Computed Drude plasma energy, electron mean free path at 300 K, product of resistivity and mean free path and density for a set of crystals that contain germanium

This memo collects calculated Drude plasma energy, electron mean free path at 300 K, product of resistivity and mean free path and density for 7 crystals that contain germanium. The calculations were run with r2SCAN in the unnamed code.

| crystal | structure | Drude plasma energy (eV) | electron mean free path at 300 K (nm) | resistivity × mean free path (×10⁻¹⁶ Ω m²) | density (g/cm³) |
|---|---|---|---|---|---|
| WMoSi2Ge2 | Cmmm | 2.39 | 37.22 | 58.12 | 9.4 |
| TiTaSi3Ge | C2 | 4.31 | 18.93 | 21.17 | 7.3 |
| PtWGe2 | Heusler | 5.14 | 12.24 | 15.56 | 14.4 |
| SrCu2Ge2 | I4/mmm | 5.86 | 12.03 | 12.92 | 6.5 |
| SrCuAgGe2 | I-4m2 | 5.59 | 11.28 | 14.20 | 6.7 |
| TiMoGe2 | P4mm | 5.17 | 7.11 | 11.93 | 7.7 |
| IrWGe2 | Heusler | 5.66 | 3.85 | 9.85 | 14.8 |

At the upper end of the product of resistivity and mean free path values is WMoSi2Ge2, with 58.12 ×10⁻¹⁶ Ω m². At the lower end is IrWGe2, with 9.85 ×10⁻¹⁶ Ω m². In most cases, a larger product of resistivity and mean free path goes together with a longer electron mean free path at 300 K. Compare SrCuAgGe2 and SrCu2Ge2: the product of resistivity and mean free path is larger for SrCuAgGe2 (14.20 ×10⁻¹⁶ Ω m² as opposed to 12.92 ×10⁻¹⁶ Ω m²), yet the electron mean free path at 300 K of SrCuAgGe2 is shorter, at 11.28 nm against 12.03 nm.